**Calculated surface energy, density of states near the Fermi level, mean nearest-neighbour distance and work function of films that contain aluminium**

The table lists the surface energy, density of states near the Fermi level, mean nearest-neighbour distance and work function of 10 films that contain aluminium, calculated with PBE in the unnamed code.

| crystal | crystal structure | film | surface energy (J/m²) | DOS within 0.2 eV of the Fermi level (states/eV per atom) | mean nearest-neighbour distance (Å) | work function (eV) |
|---|---|---|---|---|---|---|
| AlNi(11-20) | R-3m | 6.8 Å | 1.708 | 0.694 | 2.4561 | 4.332 |
| Al5CoNi4(110) | P4/m | 18.3 Å | 2.074 | 0.546 | 2.4637 | 4.257 |
| Al2AsP(11-20) | R-3m | 5.5 Å | 0.949 | 0.570 | 2.5366 | 4.674 |
| AlRh(110) | CsCl type | 17.0 Å | 1.758 | 0.304 | 2.5552 | 4.902 |
| Al6Co(001) | C2/m | 19.0 Å | 0.953 | 0.482 | 2.6041 | 4.011 |
| Y2AlSi2(100) | Immm | 6.1 Å | 1.408 | 0.738 | 2.6989 | 3.635 |
| ZrAl3(100) | I4/mmm | 4.0 Å | 1.687 | 0.671 | 2.7315 | 3.921 |
| TiAl4(11-20) | R-3m | 4.4 Å | 1.171 | 0.724 | 2.7352 | 3.960 |
| Zr2Al(101) | I4/mcm | 12.7 Å | 1.639 | 1.153 | 2.8241 | 3.642 |
| Ba3Al2Si2(010) | Immm | 7.7 Å | 0.734 | 0.720 | 2.9241 | 3.121 |

The largest work function belongs to AlRh(110) (4.902 eV), the smallest to Ba3Al2Si2(010) (3.121 eV). Broadly, mean nearest-neighbour distance and work function run opposite, so a larger mean nearest-neighbour distance usually means a smaller work function. Compare AlRh(110) and AlNi(11-20): the mean nearest-neighbour distance is 2.5552 Å against 2.4561 Å, so larger for AlRh(110), but the work function of AlRh(110), 4.902 eV, is larger than the 4.332 eV of AlNi(11-20).